I computed the Grüneisen parameter and basal-plane lattice thermal conductivity at 300 K of 8 crystals that contain sodium at the PBEsol level with VASP, and the table below summarizes the values.

```
crystal,Grüneisen parameter at 300 K,basal-plane lattice thermal conductivity at 300 K (W/(m K))
NaNbSe2 (P6_3/mmc),1.330,11
NaNbS2 (P6_3/mmc),1.331,19
NaMgSb (P4/nmm),1.406,3
NaSrP (P-62m),1.412,3
NaZnP (P4/nmm),1.424,4
NaInSe2 (R-3m),1.464,2
NaNbO2 (P6_3/mmc),1.475,43
NaTlO2 (R-3m),1.529,6
```

The Grüneisen parameters show no clear dependence on the basal-plane lattice thermal conductivities at 300 K in this table.